This table gives the minimum direct gaps of 8 crystals of space group Pm that contain sulfur. The figures were calculated, using rSCAN within GPAW. The crystal structures had been relaxed beforehand with a different method, rev-vdW-DF2. The mean atomic mass in the table is not a calculated result. It follows directly from the chemical formula.

| crystal | mean atomic mass (u) | minimum direct gap (eV) |
|---|---|---|
| Ge3SnS4 | 58.1 | 1.393 |
| Ge4Se3S | 69.9 | 1.181 |
| Ge3SnSe3S | 75.7 | 1.065 |
| Ge6Sn2Se5S3 | 72.8 | 1.006 |
| Sn4Se3S | 93.0 | 0.998 |
| Ge4TeSeS2 | 70.2 | 0.858 |
| Ge4Te2SeS | 82.1 | 0.706 |
| Pb4Te2SeS | 149.4 | 0.619 |

There is a tendency, rather than a strict rule, for a larger minimum direct gap to accompany a lower mean atomic mass. Compare Ge3SnSe3S with Ge4TeSeS2. The minimum direct gap is 1.065 eV for Ge3SnSe3S and 0.858 eV for Ge4TeSeS2, so Ge3SnSe3S has the larger minimum direct gap, but its mean atomic mass is higher: 75.7 u against 70.2 u. Of the crystals in the table, 3 contain tellurium. Their minimum direct gap averages 0.728 eV, against 1.129 eV for the others. For the minimum direct gap, the extremes are Ge3SnS4 (1.393 eV) and Pb4Te2SeS (0.619 eV), the former being the largest and the latter the smallest.